Crystals that contain phosphorus compared by minimum direct gap and mean nearest-neighbour distance

This table holds minimum direct gap and mean nearest-neighbour distance for 13 crystals that contain phosphorus. The values come from PW91 calculations in SIESTA. Whether every crystal listed can be made is not settled by these calculations. Some are known only on paper.

| crystal | minimum direct gap (eV) | mean nearest-neighbour distance (Å) |
|---|---|---|
| AlIn2SbP2 (I-4m2) | 0.28 | 2.56 |
| CdPdP4 (Pc) | 0.35 | 2.32 |
| Ga4SbAsP2 (I-4) | 0.49 | 2.45 |
| B7Sb4P3 (R3m) | 0.75 | 2.10 |
| Al3P2N (I-4m2) | 0.83 | 2.19 |
| BaNaP (P-62m) | 0.89 | 3.14 |
| Ga2InP3 (Cmc2_1) | 0.93 | 2.43 |
| AlIn4P5 (I-4) | 0.93 | 2.49 |
| Al4In2As5P (Cm) | 1.11 | 2.49 |
| SrHgPBr (Pmm2) | 1.14 | 2.80 |
| ScGaP2 (P3m1) | 1.36 | 2.46 |
| Al2InAsP2 (P3m1) | 1.50 | 2.45 |
| BP (wurtzite) | 2.78 | 1.98 |

Minimum direct gap and mean nearest-neighbour distance show no clear relation in this table. The largest minimum direct gap belongs to BP, the smallest to AlIn2SbP2. Averaged over the 3 crystals that contain antimony, the minimum direct gap is 0.51 eV. The remaining crystals average 1.18 eV.